# Calculated density of states near the Fermi level and volume per atom for crystals of two elements

Calculations with PBE in CP2K 2026.2 give the density of states near the Fermi level and volume per atom shown here. The set holds 18 crystals of two elements.

```
crystal              DOS within 0.2 eV of the Fermi level (states/eV per atom)  volume per atom (Å³)
CaY (CsCl type)                                                            1.7                  35.9
NbCo2 (cubic Laves)                                                        1.6                  12.7
Ru3W (R-3m)                                                                1.5                  14.6
TiAl (CsCl type)                                                           1.2                  16.2
RhRu (R-3m)                                                                1.0                  14.1
Cr2C (CdI2 type)                                                           0.8                   9.8
TiW3 (Cmmm)                                                                0.8                  16.1
MoAs (I4_1md)                                                              0.7                  16.6
TiAl (Pnma)                                                                0.6                  16.3
RhO2 (fluorite)                                                            0.5                   9.9
PdSi (zinc blende)                                                         0.4                  20.4
Al3Au (P6_3/mmc)                                                           0.4                  18.1
NbW4 (C2/m)                                                                0.4                  16.4
AlAg (C2/m)                                                                0.4                  17.0
TaW3 (P2/m)                                                                0.3                  16.4
AlP (WC type)                                                              0.3                  16.9
ReB2 (P6_3/mmc)                                                            0.2                   9.1
PtSi (P4/nmm)                                                              0.1                  14.8
```

Knowing the density of states near the Fermi level of a crystal here does not help predict its volume per atom. Compare the two ends. CaY shows the largest volume per atom, 35.9 Å³. ReB2 shows the smallest volume per atom, 9.1 Å³.